The table lists the Young's modulus, minimum optical phonon frequency and bulk modulus of 10 crystals of three elements, calculated with PET-OMat-S in UPET.

| crystal | Young's modulus (GPa) | min. optical phonon at Γ (cm⁻¹) | bulk modulus (GPa) |
|---|---|---|---|
| ZrTiC2 (P-3m1) | 394 | 105.69 | 225.8 |
| Ta4CN (P-3) | 317 | 76.60 | 272.8 |
| MgSiO3 (R-3) | 293 | 266.48 | 188.1 |
| TaNbP2 (Pc) | 282 | 127.11 | 196.9 |
| AlCo2Ni (Pmmm) | 183 | 201.00 | 169.0 |
| Nb6ZnNi (Pm-3) | 167 | 90.86 | 159.7 |
| VCoSi2 (P4/mmm) | 104 | 134.46 | 181.4 |
| Mg3Fe3As4 (P-43m) | 70 | 84.34 | 60.1 |
| LiAgPd2 (Heusler) | 41 | 116.24 | 96.2 |
| Hg3TeSe2 (P3m1) | 36 | 18.71 | 37.4 |

The highest Young's modulus in the table belongs to ZrTiC2, at 394 GPa, and the lowest to Hg3TeSe2, at 36 GPa. Crystals with a higher Young's modulus mostly have a higher bulk modulus as well. The tendency does not hold for ZrTiC2 and Ta4CN. Although the Young's modulus of ZrTiC2, 394 GPa, is higher than that of Ta4CN, 317 GPa, its bulk modulus of 225.8 GPa is lower than the 272.8 GPa of Ta4CN.